Summary of calculated minimum direct gaps in crystals of three elements

We calculated the minimum direct gaps of 11 crystals of three elements with PBEsol+D3(BJ)+SOC, using GPAW, and collect the results here. Structure relaxation had been done separately, with PBEsol. Only the mean atomic mass is not a calculated result. It is obtained from the chemical formula.

```
crystal   structure  minimum direct gap (eV)  mean atomic mass (u)
ZnSiN2         P3m1                    0.751                 30.37
B4SbAs3       P-43m                    0.971                 48.72
Zn4SeS3        P3m1                    1.433                 54.58
Al4SbAs3      P-43m                    0.484                 56.81
ZnIn2S4         I-4                    1.490                 60.47
CdZnS2        P-4m2                    1.337                 60.48
Ga2AsP           Cm                    0.862                 61.34
ZnCdSe2        P3m1                    0.511                 83.93
ZnIn2Se4        I-4                    0.789                 87.27
ZnIn2Te4        I-4                    0.529                115.06
Cs2TeI6       Fm-3m                    1.173                128.31
```

Knowing the mean atomic mass of a crystal here tells you little about its minimum direct gap. The mean atomic mass of CdZnS2 (60.48 u) is close to that of Ga2AsP (61.34 u), yet their minimum direct gap differs clearly, at 1.337 eV and 0.862 eV.